**Crystals that contain tellurium: minimum direct gap, density and effective electron mass**

This table lists 14 crystals that contain tellurium. For each one it gives the minimum direct gap, density and effective electron mass. All values were calculated with r2SCAN in the unnamed code.

| crystal | structure | minimum direct gap (eV) | density (g/cm³) | electron mass (mₑ) |
|---|---|---|---|---|
| BaLiLuTeO6 | F-43m | 3.9 | 7.405 | 0.38 |
| MgZn4Te5 | R3m | 1.8 | 5.190 | 0.12 |
| CdPbTe2 | Pmc2_1 | 1.8 | 5.938 | 0.44 |
| LiAgB2Te4 | I-4 | 1.7 | 5.625 | 0.57 |
| LiInTe2 | P3m1 | 1.2 | 5.223 | 0.36 |
| Be3HgTe2S2 | R3m | 1.2 | 5.330 | 0.24 |
| ZnCd4Te4Se | I-4m2 | 1.1 | 5.636 | 0.09 |
| BeCd4Te4Se | R3m | 1.0 | 5.544 | 0.13 |
| LaAgPbTeO6 | F-43m | 0.9 | 7.868 | 0.70 |
| Zn3Te2S | P3m1 | 0.9 | 5.249 | 0.16 |
| MoTe3O12 | P4/mmm | 0.8 | 5.224 | 0.37 |
| Zn3Cd2Te3Se2 | R3m | 0.7 | 5.562 | 0.11 |
| SnPb3Te2Se2 | R3m | 0.6 | 7.582 | 0.15 |
| Zn2HgTe3 | P1 | 0.6 | 7.109 | 0.10 |

The density runs from 5.190 g/cm³ for MgZn4Te5 up to 7.868 g/cm³ for LaAgPbTeO6. Compare the minimum direct gap with the density. There's no clear pattern in this table. Split the table. The 3 crystals that contain lead have a mean density of 7.129 g/cm³. The others have 5.736 g/cm³.

Calculations like these do not show if all these crystals can be made. Some of them exist only on paper.